Table of energy above the bulk, band gap, mean nearest-neighbour distance and layer spacing: sheets that contain tin

This memo covers 17 sheets that contain tin. Their energy above the bulk, band gap, mean nearest-neighbour distance and layer spacing were calculated with VASP 6.6.1 using rev-vdW-DF2, and the results are tabulated below.

```
crystal	form	energy above the bulk (J/m²)	band gap (eV)	mean nearest-neighbour distance (Å)	layer spacing (Å)
SnF4	3 layers	0.4	3.306	1.969	3.9816
SnPS3	3 layers	0.3	1.550	2.225	6.4475
CaSnI2F2	2 layers	0.3	1.529	2.708	9.0903
MnSnCl6	2 layers	0.2	1.131	2.480	5.8887
CdSnS2	2 layers	0.3	0.682	2.560	7.7419
Sn2Se3S	3 layers	0.3	0.645	2.676	6.0500
CdSn5O6	2 layers	0.5	0.621	2.188	4.8102
PtSnSe4	3 layers	0.3	0.367	2.571	5.6844
SnBiSbSe4	2 layers	0.4	0.314	2.906	13.0681
SnPbSe3	3 layers	0.4	0.000	2.805	9.7435
SnTeS	4 layers	0.4	0.000	2.756	6.0582
CrWSn2S8	2 layers	0.8	0.000	2.299	8.0818
SnBi2Te2Se2	2 layers	0.5	0.000	2.975	13.7394
ReSnS4	2 layers	0.9	0.000	2.319	8.0696
HfSnTe2Se2	2 layers	0.3	0.000	2.746	6.5415
TiSnSe3S	2 layers	0.3	0.000	2.535	6.0874
BaSnPCl	2 layers	0.3	0.000	2.906	8.1041
```

A larger mean nearest-neighbour distance tends to go with a larger layer spacing, although not in every case. This does not hold for every pair. Sn2Se3S has the larger mean nearest-neighbour distance (2.676 Å against 2.299 Å for CrWSn2S8), yet its layer spacing is smaller: 6.0500 Å against 8.0818 Å. At the top of the range for mean nearest-neighbour distance is SnBi2Te2Se2, with 2.975 Å. At the bottom is SnF4, with 1.969 Å.